**Crystals that contain aluminium and their minimum direct gaps**

We calculated the minimum direct gaps of 11 crystals that contain aluminium with G0W0@PBE, using VASP 6.6.1, and the results are listed below. All structures used here were first relaxed with LDA. Unlike the other columns, the mean atomic mass is taken from the formula and not from the calculations.

| crystal | mean atomic mass (u) | minimum direct gap (eV) |
|---|---|---|
| Al2GaAsP2 (P3m1) | 43.43 | 2.77 |
| ScAlN2 (P-6m2) | 24.99 | 3.00 |
| AlTlSe2 (I4/mcm) | 97.33 | 0.97 |
| LiAlTe2 (R-3m) | 72.28 | 1.33 |
| Ga3AlN4 (P-43m) | 36.52 | 3.86 |
| InAlN2 (P-6m2) | 42.45 | 2.44 |
| ScAlO3 (R32) | 23.99 | 7.22 |
| Al2AsP (P-4m2) | 39.96 | 2.12 |
| Al5GaN6 (P31m) | 24.06 | 5.50 |
| Sc2AlInN4 (P2/m) | 35.97 | 2.71 |
| AlIn2SbAs2 (Imm2) | 88.04 | 0.75 |

The minimum direct gap ranges from 0.75 eV for AlIn2SbAs2 up to 7.22 eV for ScAlO3. On the whole, a higher mean atomic mass goes with a smaller minimum direct gap in this table. Expect some exceptions. An example that breaks the pattern: Al2GaAsP2 (mean atomic mass 43.43 u, minimum direct gap 2.77 eV) and Al2AsP (mean atomic mass 39.96 u, minimum direct gap 2.12 eV). Although the mean atomic mass of Al2GaAsP2 is higher, its minimum direct gap is larger.